## Calculated minimum direct gaps for crystals of space group P3m1 that contain nitrogen

We consider 6 crystals of space group P3m1 that contain nitrogen. Their minimum direct gaps were computed in Quantum ESPRESSO at the HSE06 level and are listed below. The crystal structures had been relaxed beforehand with r2SCAN. One column differs in kind. The mean atomic mass follows from the formula and is not a calculated result.

| crystal | minimum direct gap (eV) | mean atomic mass (u) |
|---|---|---|
| AlBN2 | 6.57 | 16 |
| ZrZnN2 | 3.85 | 46 |
| HfZnN2 | 3.63 | 68 |
| TiZnN2 | 2.47 | 35 |
| B2PN | 1.92 | 17 |
| Al2PN | 0.35 | 25 |

The minimum direct gap reaches its maximum for AlBN2 and its minimum for Al2PN. The two values are 6.57 eV and 0.35 eV. For these crystals, the minimum direct gap and the mean atomic mass appear to be unrelated. In the series TiZnN2 2.47 eV, ZrZnN2 3.85 eV, HfZnN2 3.63 eV, one element is replaced by the next one down its group. The minimum direct gap neither rises nor falls all the way.